### Crystals that contain titanium: density, formation energy and volume per atom

We calculated the density, formation energy and volume per atom of 14 crystals that contain titanium. The method was PBE, and the program was VASP. The mean atomic mass in the table comes from the formula alone. No calculation was needed for it.

| crystal | structure | density (g/cm³) | formation energy (eV/atom) | mean atomic mass (u) | volume per atom (Å³) |
|---|---|---|---|---|---|
| TiAl2Mo | P3m1 | 5.055 | -0.01 | 49 | 16.2 |
| Ba2CaTi3O9 | Amm2 | 5.142 | -3.09 | 40 | 13.0 |
| SrCaTiRuO6 | P4mm | 5.142 | -2.46 | 37 | 12.0 |
| TiSnAs2S2 | Imm2 | 5.154 | -0.41 | 63 | 20.4 |
| TiSbTe2Se2 | Pm | 5.293 | -0.49 | 97 | 30.5 |
| Ti4AlInN2 | P-6m2 | 5.397 | -1.13 | 45 | 13.9 |
| TiSnAs2Se2 | Imm2 | 5.860 | -0.37 | 79 | 22.4 |
| TiCrSe2 | P-3m1 | 5.922 | -0.69 | 64 | 18.1 |
| TiInCN | P4/mmm | 6.583 | 0.11 | 47 | 11.9 |
| Ti3Nb5C4 | P3m1 | 6.683 | -0.52 | 55 | 13.6 |
| BaSrHfTiO6 | I-4 | 6.709 | -3.24 | 55 | 13.5 |
| TiGaNiCu | P4mm | 7.232 | -0.27 | 60 | 13.8 |
| TiIrRu2O8 | P2/m | 7.316 | -1.45 | 48 | 10.8 |
| TiAl8Co4NiPt2 | Imm2 | 7.495 | -0.62 | 59 | 13.1 |

The volume per atom of TiSbTe2Se2 is the largest in this set, at 30.5 Å³. At the other end, TiIrRu2O8 has a volume per atom of 10.8 Å³. The volume per atom generally increases with the mean atomic mass. This holds for most, though not necessarily all, of the crystals. Compare TiAl8Co4NiPt2 with Ti4AlInN2. The mean atomic mass is 59 u for TiAl8Co4NiPt2 and 45 u for Ti4AlInN2. The volume per atom, however, is 13.1 Å³ for TiAl8Co4NiPt2 and 13.9 Å³ for Ti4AlInN2, so that of TiAl8Co4NiPt2 is smaller. The mean volume per atom is 23.7 Å³ for the 3 crystals that contain selenium. It is 13.8 Å³ for all other crystals listed.